Computed values of c-axis phonon-limited resistivities at 300 K for crystals of three elements

My calculations with r2SCAN in the unnamed code gave the c-axis phonon-limited resistivities at 300 K of the 14 crystals of three elements shown in the table. The mean atomic mass in the table is not a result of my calculations. It follows directly from the formula of each crystal.

```
crystal           mean atomic mass (u)  c-axis phonon-limited resistivity at 300 K (μΩ cm)
Al2W3Mo3 (R32)                   111.7                                               25.60
Y3Sb2S (P-3m1)                    90.4                                               61.89
Zr2WSi2 (P4/mbm)                  84.5                                               52.65
TaNbC2 (P-3m1)                    74.5                                               20.93
TiGa2Ag (P-6m2)                   73.8                                               74.81
InNi6Sn (P-6m2)                   73.2                                               13.45
HfAlC2 (P-6m2)                    57.4                                               15.55
AlGaNi2 (P4/mmm)                  53.5                                                8.44
ZrNb5N6 (P-6m2)                   53.3                                               39.62
TiAl2Ag (P4/mmm)                  52.4                                               28.76
Zr5C2N3 (P-6m2)                   52.2                                               39.65
ZrNb2C3 (P-3m1)                   52.2                                               29.43
Ti6Si2Ge (P-62m)                  46.2                                               18.38
ZrTiN2 (P4/mmm)                   41.8                                               22.48
```

I could not find any clear relation between the mean atomic mass and the c-axis phonon-limited resistivity at 300 K in this table. At the top of the range for c-axis phonon-limited resistivity at 300 K is TiGa2Ag with 74.81 μΩ cm, and at the bottom is AlGaNi2 with 8.44 μΩ cm.